Overview of density, elastic constant C11, mean nearest-neighbour distance and effective electron mass in crystals of four elements

The density, elastic constant C11, mean nearest-neighbour distance and effective electron mass shown here for 12 crystals of four elements come from PBE calculations run in the unnamed code.

| crystal | density (g/cm³) | C11 (GPa) | mean nearest-neighbour distance (Å) | electron mass (mₑ) |
|---|---|---|---|---|
| MgZnSi2O6 (R3) | 4.37 | 408.0 | 1.83 | 0.374 |
| ZrHfGe2O8 (I-4) | 7.02 | 388.8 | 1.85 | 0.828 |
| CaHf2PbO6 (P4/mmm) | 8.19 | 327.8 | 2.24 | 0.630 |
| Ba2SrHf3O9 (P4/mmm) | 7.85 | 314.7 | 2.26 | 0.489 |
| Hf2AlCuO6 (R3) | 8.00 | 296.6 | 1.99 | 0.500 |
| Lu2ScAlO6 (P-6m2) | 6.87 | 255.5 | 2.02 | 0.879 |
| Ca3BAsO3 (P6_3/mmc) | 3.06 | 147.8 | 1.98 | 0.267 |
| Be2CdHgS4 (P3m1) | 4.79 | 86.4 | 2.22 | 0.187 |
| GeSnTeSe (R3m) | 5.82 | 78.5 | 2.87 | 0.312 |
| Mg3ZnHg2Se6 (P3m1) | 5.08 | 66.3 | 2.59 | 0.074 |
| TaAu3Se3S (R3m) | 7.60 | 51.1 | 2.47 | 0.185 |
| CsBa2AsBr2 (P-6m2) | 4.22 | 33.7 | 3.44 | 0.298 |

With 408.0 GPa, MgZnSi2O6 has the highest elastic constant C11 listed, while CsBa2AsBr2 has the lowest at 33.7 GPa. Where the mean nearest-neighbour distance is larger, the elastic constant C11 tends to be lower. Not every pair follows this. For CaHf2PbO6, the mean nearest-neighbour distance is larger than for Ca3BAsO3 (2.24 Å against 1.98 Å), but the elastic constant C11 is higher (327.8 GPa against 147.8 GPa). As with all such calculations, the results say nothing about whether every crystal here can be made, and some are only on paper.